**Computed band gap and lattice parameter a of crystals of space group Aem2 that contain sulfur**

Each row is one of 13 crystals of space group Aem2 that contain sulfur. The columns give the band gap and lattice parameter a. These are calculated values, obtained with PBEsol in VASP.

```
crystal       band gap (eV)  a (Å)
La2TeSO2              0.000   6.08
Ag2SiPbS4             0.268   6.97
Ag2GePbS4             0.000   7.14
Zn2GaAgS4             0.704   7.66
Ga2HgS4               1.021   7.76
Mg2AlAgS4             1.570   7.84
MgAg2GeS4             0.738   7.97
GaCuTeS               0.000   7.97
GaCuHg2S4             0.000   7.99
GaAuTeS               0.000   8.21
CdAg2SnSe2S2          0.000   8.33
GaAgTeS               0.000   8.40
LiGaTeS               0.905   8.43
```

In this table, the lattice parameter a says little about the band gap. In the series GaCuTeS 7.97 Å, GaAgTeS 8.40 Å, GaAuTeS 8.21 Å, one element moves down its group. The lattice parameter a does not change in one direction. These calculations do not show whether all of these crystals can be made. Some exist only on paper.